## Films with (11-20) faces: electron affinity, ionisation energy and minimum direct gap

The table holds calculated electron affinity, ionisation energy and minimum direct gap. It covers 9 films with (11-20) faces. The calculations used LDA in SIESTA 5.4.2. The geometries come from an earlier relaxation with HSE06.

| crystal | crystal structure | film | electron affinity (eV) | ionisation energy (eV) | minimum direct gap (eV) |
|---|---|---|---|---|---|
| RbGaSbH(11-20) | P3m1 | 4.4 Å | 2.51 | 3.809 | 1.4 |
| CuScO2(11-20) | R-3m | 6.4 Å | 2.31 | 4.870 | 2.6 |
| MgSnPbSe3(11-20) | P3m1 | 4.1 Å | 3.35 | 5.129 | 1.9 |
| ZnHgS2(11-20) | R3m | 7.9 Å | 4.49 | 6.069 | 1.6 |
| Zn2Cd2SeS3(11-20) | R3m | 4.0 Å | 3.61 | 6.123 | 2.5 |
| BaMg2As2(11-20) | P-3m1 | 8.9 Å | 2.65 | 3.951 | 1.3 |
| Mg3N2(11-20) | R-3c | 10.8 Å | 2.09 | 2.757 | 0.7 |
| ZnInAsSe(11-20) | R3m | 16.7 Å | 4.48 | 5.278 | 0.8 |
| ZnInAsTe(11-20) | R3m | 4.3 Å | 3.62 | 5.383 | 1.9 |

As a rule, the electron affinity is larger where the ionisation energy is higher. The rule is not strict. Compare Zn2Cd2SeS3(11-20) and ZnInAsSe(11-20). The ionisation energy of Zn2Cd2SeS3(11-20) is higher: 6.123 eV against 5.278 eV. But its electron affinity is smaller: 3.61 eV against 4.48 eV. Split the table. The 4 crystals that contain zinc average 4.05 eV in electron affinity. The others average 2.58 eV.